I calculated the minimum direct gaps of 18 crystals that contain aluminium with HSE06+D3(BJ) in VASP 6.6.1, and the table below lists the results. All geometries come from an earlier relaxation with PBE. I took the mean atomic mass from the formula, not from the calculations.

| crystal | structure | minimum direct gap (eV) | mean atomic mass (u) |
|---|---|---|---|
| Al2O3 | C2/m | 6.456 | 20 |
| LaAlO3 | R-3c | 5.610 | 43 |
| Al2Ga3N5 | I-4m2 | 3.583 | 33 |
| Al4C3 | R-3m | 2.938 | 21 |
| AlAs | zinc blende | 2.616 | 51 |
| AlInS3 | R3c | 2.515 | 48 |
| Al5As2P3 | I-4m2 | 2.307 | 38 |
| AlSb | zinc blende | 2.097 | 74 |
| Al3Ga2As3P2 | Imm2 | 2.030 | 51 |
| AlIn5P6 | P3m1 | 1.523 | 66 |
| Al6As3P2N | P31m | 1.462 | 39 |
| Al3SbAsP | P3m1 | 1.377 | 51 |
| AlIn2As2P | I-4m2 | 1.249 | 73 |
| Al2GaSb3 | P3m1 | 1.121 | 81 |
| AlIn5As4P2 | Cm | 0.782 | 80 |
| AlIn2As3 | P3m1 | 0.764 | 80 |
| AlGa2SbAs2 | P3m1 | 0.500 | 73 |
| AlSb2As3 | P3m1 | 0.293 | 83 |

Of all rows, Al2O3 shows the largest minimum direct gap, at 6.456 eV. The smallest minimum direct gap belongs to AlSb2As3, at 0.293 eV. As a rough rule, a larger minimum direct gap comes with a lower mean atomic mass in these crystals. One exception is AlAs: its minimum direct gap is larger than that of Al6As3P2N (2.616 eV against 1.462 eV), yet its mean atomic mass is higher (51 u against 39 u). Whether every crystal here can be made is not something these calculations show. Some are only on paper.